### Calculated band gap and longitudinal speed of sound of crystals of space group P-4m2 that contain phosphorus

The band gap and longitudinal speed of sound of 8 crystals of space group P-4m2 that contain phosphorus are listed in the table below. All values were calculated at the PBEsol level with GPAW.

<table>
<tr><th>crystal</th><th>band gap (eV)</th><th>longitudinal speed of sound (km/s)</th></tr>
<tr><td>In3AuP2Te2</td><td>0.000</td><td>3.7</td></tr>
<tr><td>In3AgP2Te2</td><td>0.000</td><td>3.9</td></tr>
<tr><td>In2SbP</td><td>0.000</td><td>4.0</td></tr>
<tr><td>In3CuP2Te2</td><td>0.000</td><td>4.1</td></tr>
<tr><td>In2AsP</td><td>0.000</td><td>4.4</td></tr>
<tr><td>Li2Zn2SbP</td><td>0.248</td><td>4.9</td></tr>
<tr><td>GaAlP2</td><td>1.489</td><td>6.9</td></tr>
<tr><td>AlBP2</td><td>0.505</td><td>9.0</td></tr>
</table>

A tendency for the longitudinal speed of sound to be higher in crystals whose band gap is larger can be seen in the table. This tendency does not hold for GaAlP2 and AlBP2. Although GaAlP2 has the larger band gap of the two (1.489 eV against 0.505 eV), its longitudinal speed of sound, 6.9 km/s, is lower than that of AlBP2, 9.0 km/s.